**A computational survey of work function and density of states near the Fermi level in films that contain carbon**

The table below summarises the work function and density of states near the Fermi level of 11 films that contain carbon. All values were obtained from LDA calculations performed in Quantum ESPRESSO 7.5. The calculations employ structures relaxed in advance with PBEsol.

\begin{tabular}{lrrrr}
\hline
crystal & crystal structure & film & work function (eV) & DOS within 0.2 eV of the Fermi level (states/eV per atom) \\
\hline
Y2C(10-11) & – & 9 Å, Y at the surface & 2.900 & 1.045 \\
Y4Sc2C3(10-11) & – & 9 Å, Sc at the surface & 2.994 & 0.996 \\
NbVC(11-20) & P3m1 & 7.5 Å & 3.752 & 0.775 \\
TaVC2(110) & P4/mmm & 10.8 Å & 4.222 & 0.534 \\
NbC(001) & – & 9 Å, Nb at the surface & 3.897 & 0.407 \\
W6C5(110) & C2/m & 8.7 Å & 4.688 & 0.378 \\
TaC(001) & – & 9 Å, Ta at the surface & 3.873 & 0.320 \\
HfNbC2(001) & – & 9 Å, Hf at the surface & 3.873 & 0.278 \\
Ti2CN(110) & P4/mmm & 8.5 Å & 3.934 & 0.248 \\
Si3C(11-20) & P3m1 & 11.8 Å & 4.763 & 0.183 \\
ZrC(001) & – & 9 Å, Zr at the surface & 4.261 & 0.163 \\
\hline
\end{tabular}

Y2C(10-11) shows the highest density of states near the Fermi level of the set (1.045 states/eV per atom). At the other end lies ZrC(001), with 0.163 states/eV per atom. In broad terms, the work function tends to be smaller where the density of states near the Fermi level is higher. One exception is TaVC2(110) relative to HfNbC2(001). The density of states near the Fermi level is 0.534 states/eV per atom for TaVC2(110) and 0.278 states/eV per atom for HfNbC2(001), but the work function of TaVC2(110), 4.222 eV, is larger than the 3.873 eV of HfNbC2(001).